### Calculated layer spacing, minimum direct gap and mean nearest-neighbour distance of sheets that contain selenium

Each row of the table is one of 10 sheets that contain selenium, with its layer spacing, minimum direct gap and mean nearest-neighbour distance as obtained from PBE+D3(BJ) calculations in the unnamed code.

```
crystal                     form  layer spacing (Å)  minimum direct gap (eV)  mean nearest-neighbour distance (Å)
HfSe2                   5 layers              6.076                      1.4                                2.671
In3TeSeS                3 layers              8.522                      0.8                                2.645
GeSn2Se6                3 layers              6.028                      0.5                                2.622
GeSn2Se5S               2 layers              5.951                      0.3                                2.604
MoSe2                   5 layers              6.374                      1.5                                2.527
GeSnSe2S2               2 layers              5.868                      0.3                                2.525
GaSe        parallel, Se over Se              8.594                      1.7                                2.460
W3Se2S4                 3 layers              6.171                      1.1                                2.435
Nb2SeS3Br4              3 layers              6.404                      1.2                                2.429
SiSeS                   3 layers              5.890                      1.0                                2.372
```

Across most of the table, the crystals with a larger minimum direct gap are also the ones with a larger layer spacing. One exception is HfSe2 compared with In3TeSeS: its minimum direct gap is larger, 1.4 eV against 0.8 eV, but its layer spacing of 6.076 Å is smaller than the 8.522 Å of In3TeSeS. A further exception concerns SiSeS and GeSn2Se6. SiSeS has the larger minimum direct gap of the two (1.0 eV against 0.5 eV), yet its layer spacing of 5.890 Å is smaller than the 6.028 Å of GeSn2Se6. Taken together, the 3 crystals in the table that contain germanium have a mean minimum direct gap of 0.4 eV. For the other crystals, the mean is 1.2 eV.